Below are the effective hole mass, band gap and effective electron mass of 8 crystals that contain sulfur. They were calculated with r2SCAN. The program was GPAW. Before these calculations, the structures were relaxed with another method. That method was LDA.

```
crystal           hole mass (mₑ)  band gap (eV)  electron mass (mₑ)
LuAlGa2S6 (R3)               1.1           1.50               0.402
NaAg2PS4 (P-42c)             1.1           1.82               0.281
ScAlGa2S6 (R3)               1.0           1.36               0.408
AlCdS2Cl (P2/m)              0.8           1.98               0.298
K2SnAs2S6 (P-3)              1.2           1.75               0.570
AlGa2InS6 (R3)               0.6           1.75               0.149
InCdS2Cl (P2/m)              0.9           1.23               0.220
ScCdS2Cl (P2/m)              1.1           1.22               0.702
```

No crystal in the table has an effective hole mass above that of K2SnAs2S6, which is 1.2 mₑ. None has an effective hole mass below that of AlGa2InS6, which is 0.6 mₑ. As a rule, a larger effective hole mass goes with a larger effective electron mass in this table. Compare NaAg2PS4 with ScAlGa2S6. The effective hole mass is larger for NaAg2PS4 (1.1 mₑ against 1.0 mₑ). The effective electron mass is smaller for NaAg2PS4 (0.281 mₑ against 0.408 mₑ). This runs against the tendency. The mean effective hole mass is 0.9 mₑ for the 4 crystals that contain aluminium. It is 1.1 mₑ for all other crystals.